Calculated with PBEsol in Quantum ESPRESSO, the surface energy, band gap and mean nearest-neighbour distance of 11 films that contain indium are summarized in the following table.

| crystal | crystal structure | film | surface energy (J/m²) | band gap (eV) | mean nearest-neighbour distance (Å) |
|---|---|---|---|---|---|
| YScIn2N4(010) | C2/m | 5.0 Å | 2.3 | 0.00 | 2.2131 |
| AlIn2Sb2N(100) | I-4m2 | 8.2 Å | 0.4 | 0.00 | 2.3979 |
| YSc2In3N6(100) | C2/m | 14.7 Å | 2.2 | 0.00 | 2.2022 |
| ScAl2In3N6(010) | C2/m | 4.7 Å | 2.4 | 0.00 | 2.0785 |
| AlIn2As3(100) | I-4m2 | 6.3 Å | 0.7 | 0.23 | 2.5501 |
| CaIn2P2(11-20) | P6_3/mmc | 8.0 Å | 0.9 | 0.33 | 2.5661 |
| Sc2InN3(100) | C2/m | 20.4 Å | 1.1 | 0.74 | 2.2220 |
| YSc2InN4(100) | I-4m2 | 4.6 Å | 1.0 | 0.98 | 2.1656 |
| In5As4P(11-20) | R3m | 4.3 Å | 0.5 | 1.54 | 2.5592 |
| Al2GaInO6(10-10) | P-3m1 | 11.0 Å | 1.2 | 1.66 | 1.8929 |
| AlGaInP3(11-20) | P3m1 | 4.0 Å | 0.7 | 1.91 | 2.3258 |

- Among the crystals listed, the highest surface energy is found for ScAl2In3N6(010), at 2.4 J/m², while AlIn2Sb2N(100) has the lowest, at 0.4 J/m².
- A larger mean nearest-neighbour distance mostly goes together with a lower surface energy.
- One departure from this trend involves CaIn2P2(11-20) and AlIn2Sb2N(100): although the mean nearest-neighbour distance of CaIn2P2(11-20) is larger (2.5661 Å versus 2.3979 Å), its surface energy, 0.9 J/m², is higher than that of AlIn2Sb2N(100), 0.4 J/m².